### Calculated band gap and density for crystals of space group C2

Below are the band gap and density of 11 crystals of space group C2. None of these numbers are measured. They come from PBE+D3(BJ) calculations done in GPAW.

| crystal | band gap (eV) | density (g/cm³) |
|---|---|---|
| SiSnPb2Cl12 | 2.403 | 3.381 |
| TaNbCl8 | 0.988 | 3.836 |
| ZnCdAs2S6 | 1.506 | 4.025 |
| Se5O | 0.590 | 4.927 |
| AuAsP2Se7 | 0.432 | 5.089 |
| ZrTiI8 | 1.015 | 5.094 |
| TiNbI8 | 0.000 | 5.311 |
| HfTiI8 | 0.997 | 5.474 |
| Te2S | 0.478 | 5.828 |
| TeSe2 | 0.160 | 6.039 |
| Te11Se | 0.000 | 6.596 |

On the whole, the band gap goes down as the density goes up: where the density is higher, the band gap is usually smaller. HfTiI8 and AuAsP2Se7 are a case where the trend breaks. Although HfTiI8 has the higher density, at 5.474 g/cm³ versus 5.089 g/cm³, its band gap is larger, at 0.997 eV versus 0.432 eV. ZrTiI8 and TaNbCl8 are another exception: ZrTiI8 has the higher density of the two (5.094 g/cm³ against 3.836 g/cm³), yet its band gap is larger, at 1.015 eV compared with 0.988 eV for TaNbCl8. Among the crystals, 3 contain tellurium. Their average band gap is 0.213 eV, against 0.991 eV for the rest of the table.